On the longitudinal speed of sound and transverse speed of sound of crystals of space group I4mm

The following table lists 15 crystals of space group I4mm together with their longitudinal speed of sound and transverse speed of sound, values that were obtained from PET-OMAD-S calculations carried out in UPET 0.3.1. The mean atomic mass requires no calculation, since it is fixed by the chemical formula alone.

| crystal | longitudinal speed of sound (km/s) | transverse speed of sound (km/s) | mean atomic mass (u) |
|---|---|---|---|
| K4Li4SeS3 | 4.7 | 2.75 | 29.9 |
| Ti2VCN2 | 9.3 | 5.44 | 31.1 |
| K4Li4TeS3 | 4.3 | 2.54 | 34.0 |
| K4Mg4SbP3 | 4.5 | 2.68 | 39.0 |
| Zr2VCN2 | 7.9 | 4.53 | 45.6 |
| YSc2In3N6 | 6.9 | 4.00 | 50.6 |
| ZrHfAlN3 | 7.3 | 4.34 | 56.5 |
| KNa3Mg4Sb4 | 3.6 | 2.00 | 57.7 |
| ZrHfTiN3 | 7.0 | 4.04 | 59.9 |
| Zr2Hf2Si4SeS3 | 5.9 | 3.48 | 68.9 |
| Zr3Hf3RuN7 | 6.5 | 3.67 | 72.0 |
| ZrHf3Si4Se2S2 | 5.4 | 3.18 | 80.1 |
| WSiGe | 6.0 | 3.71 | 94.9 |
| SrGa3Pt | 3.7 | 1.87 | 98.4 |
| CuAgAu | 3.8 | 1.70 | 122.8 |

Within this set, Ti2VCN2 has the highest longitudinal speed of sound, at 9.3 km/s, whereas KNa3Mg4Sb4 has the lowest longitudinal speed of sound, at 3.6 km/s. The longitudinal speed of sound and the transverse speed of sound broadly move together in this set, so that crystals with a higher longitudinal speed of sound mostly show a higher transverse speed of sound as well. The comparison between CuAgAu and KNa3Mg4Sb4 does not fit this picture. The longitudinal speed of sound of CuAgAu is 3.8 km/s, higher than the 3.6 km/s of KNa3Mg4Sb4, but the transverse speed of sound of CuAgAu is lower, at 1.70 km/s compared with 2.00 km/s.